## The minimum optical phonon frequency and bulk modulus of crystals of space group Pmm2 from calculation

The 19 crystals of space group Pmm2 in the table were treated with PET-MAD-S 1.6 in UPET 0.3.1, and their minimum optical phonon frequency and bulk modulus are given as calculated.

| crystal | min. optical phonon at Γ (cm⁻¹) | bulk modulus (GPa) |
|---|---|---|
| HfTi2MoN4 | 167.6 | 255 |
| TiWGe2 | 124.9 | 149 |
| TaWMo4P6 | 117.1 | 197 |
| InBAsP | 106.6 | 90 |
| TiWSiGe | 99.5 | 148 |
| Si5Ge2C5 | 88.5 | 165 |
| Cu2AgPt | 88.0 | 141 |
| TaNb3As2P2 | 72.4 | 163 |
| Cu6SnPb | 70.6 | 97 |
| AlGaBiP | 69.3 | 57 |
| InCu6Bi | 64.7 | 97 |
| GaInSbAs | 57.8 | 51 |
| ScCuSeS | 57.0 | 68 |
| InAg6Bi | 50.5 | 74 |
| LaPt2SiGe | 49.0 | 121 |
| TlCdAg2 | 45.3 | 53 |
| Ag6SnBi | 45.2 | 84 |
| BaLaAl2Ge2 | 33.1 | 57 |
| MgCdHg2Se4 | 21.3 | 47 |

Crystals with a higher bulk modulus tend to have a higher minimum optical phonon frequency as well. LaPt2SiGe is an exception: its bulk modulus is higher than that of AlGaBiP (121 GPa against 57 GPa), yet its minimum optical phonon frequency is lower (49.0 cm⁻¹ against 69.3 cm⁻¹). HfTi2MoN4 has the highest minimum optical phonon frequency in the table, at 167.6 cm⁻¹, and MgCdHg2Se4 the lowest, at 21.3 cm⁻¹. Of the crystals listed, 3 contain titanium. Their minimum optical phonon frequency averages 130.7 cm⁻¹, that of the others 64.8 cm⁻¹.